# Band gap and mean nearest-neighbour distance of crystals of space group Cm that contain fluorine

Listed are 8 crystals of space group Cm that contain fluorine with their band gap and mean nearest-neighbour distance, as calculated with rev-vdW-DF2 in VASP.

<table>
<tr><th>crystal</th><th>band gap (eV)</th><th>mean nearest-neighbour distance (Å)</th></tr>
<tr><td>ICl3F12</td><td>1.41</td><td>1.788</td></tr>
<tr><td>IClF6</td><td>1.29</td><td>1.873</td></tr>
<tr><td>I3ClF12</td><td>1.15</td><td>1.939</td></tr>
<tr><td>MoTeN3F3</td><td>0.75</td><td>1.681</td></tr>
<tr><td>Sn4AsClF4</td><td>0.49</td><td>2.333</td></tr>
<tr><td>Ni2As3P2F3</td><td>0.00</td><td>2.002</td></tr>
<tr><td>WMoN3F3</td><td>0.00</td><td>1.860</td></tr>
<tr><td>CrMoN3F3</td><td>0.00</td><td>1.773</td></tr>
</table>

The band gap varies without clear regard to the mean nearest-neighbour distance. The mean band gap is 1.28 eV for the 3 crystals that contain iodine and 0.25 eV for the remainder.